The table below lists the minimum direct gap and minimum optical phonon frequency of 15 crystals that contain arsenic, all calculated with PBE in VASP.

\begin{tabular}{lrrr}
\hline
crystal & structure & minimum direct gap (eV) & min. optical phonon at Γ (cm⁻¹) \\
\hline
Al3AsP2 & I-4m2 & 1.88 & 106.7 \\
OsAsP & Pmn2\_1 & 1.03 & 135.7 \\
Sr6BiAsN2 & Fm-3m & 0.36 & -31.2 \\
Al4SbAs3 & P-43m & 0.72 & 82.7 \\
Ca4LiGaAs4 & Cm & 0.23 & 78.7 \\
AlIn4As2P3 & R3m & 0.25 & 35.5 \\
AlBSbAs & P3m1 & 0.81 & 71.3 \\
Hg2As3I & C2/c & 0.72 & 25.2 \\
AgAsS2 & R-3m & 1.08 & -46.0 \\
BaSrMg4As4 & P-3m1 & 1.37 & 56.5 \\
LiGaAsCl & I2\_12\_12\_1 & 1.19 & 50.2 \\
AlAsPN & R3m & 0.89 & 118.3 \\
LiZr2AsO6 & P4/mmm & 1.07 & -291.2 \\
NaMgAs & P4/nmm & 0.96 & 82.1 \\
AlCuAsBr & I2\_12\_12\_1 & 1.19 & 15.1 \\
\hline
\end{tabular}

Among the entries, OsAsP has the highest minimum optical phonon frequency at 135.7 cm⁻¹, while LiZr2AsO6 has the lowest, at -291.2 cm⁻¹. Within this set, knowing the minimum optical phonon frequency of a crystal says little about its minimum direct gap. Among the 3 crystals that contain lithium, the minimum optical phonon frequency averages -54.1 cm⁻¹, whereas the others give a mean of 54.3 cm⁻¹.

Negative values in the frequency column denote imaginary phonon modes. A structure with such a mode is not stable in the arrangement tabulated.